The transverse speed of sound, minimum optical phonon frequency, maximum zone-centre phonon frequency without LO shift and elastic constant C13 listed here for 10 crystals that contain indium are calculated values. We obtained them with PBEsol in VASP.

```
crystal       structure  transverse speed of sound (km/s)  min. optical phonon at Γ (cm⁻¹)  max. phonon at Γ, no LO shift (cm⁻¹)  C13 (GPa)
InBSbP              R3m                               2.9                             63.1                                   681      36.46
GaInN2            I-42d                               3.4                            137.6                                   631     131.06
In2BAs2P          I-4m2                               2.5                             48.1                                   536      56.75
LuInN2         I4_1/amd                               3.3                            117.6                                   499     126.12
AlGa2InAs4        P-4m2                               2.7                             50.8                                   365      49.49
Al3GaInSb5          R3m                               2.4                             28.5                                   322      27.80
MgGaInSe4           R3m                               1.8                             32.1                                   320      30.02
AlGa2In2Sb5         R3m                               2.1                             25.5                                   312      26.67
Ga2In3Sb2As3        R3m                               2.1                             24.9                                   243      29.85
InCuTe2           I-42d                               1.9                             49.2                                   180      41.99
```

As a rule, the maximum zone-centre phonon frequency without LO shift is higher where the transverse speed of sound is higher. This is a tendency, not a strict law. Ga2In3Sb2As3 and MgGaInSe4 go against this tendency. Ga2In3Sb2As3 has the higher transverse speed of sound of the two (2.1 km/s against 1.8 km/s), yet its maximum zone-centre phonon frequency without LO shift (243 cm⁻¹) is lower than that of MgGaInSe4 (320 cm⁻¹). GaInN2 has the highest transverse speed of sound in the table, at 3.4 km/s. The lowest transverse speed of sound belongs to MgGaInSe4, at 1.8 km/s.